## Table of minimum direct gap, in-plane Young's modulus and ionisation energy for sheets that contain germanium

The minimum direct gap, in-plane Young's modulus and ionisation energy of 8 sheets that contain germanium were calculated with PBE. The program was GPAW. The results are in the table.

```
crystal   minimum direct gap (eV)  in-plane Young's modulus (N/m)  ionisation energy (eV)
GeSn2Se6                    0.837                           60.00                    5.91
Sc2GeTe4                    1.194                           83.29                    5.38
GaGeTe                      0.836                           90.32                    5.03
GeTe                        0.915                           37.50                    4.24
CdGeCl6                     2.572                           15.40                    7.76
GeO2                        3.187                           53.14                    8.40
GeSnO4                      2.981                          132.05                    8.40
GeSn2S6                     1.515                           71.07                    6.69
```

There is a trend. A larger minimum direct gap tends to go with a higher ionisation energy. Not every pair follows the trend. Take Sc2GeTe4 and GeSn2Se6, with a minimum direct gap of 1.194 eV and 0.837 eV. The ionisation energy values are 5.38 eV and 5.91 eV. So the ionisation energy of Sc2GeTe4 is lower, against the trend.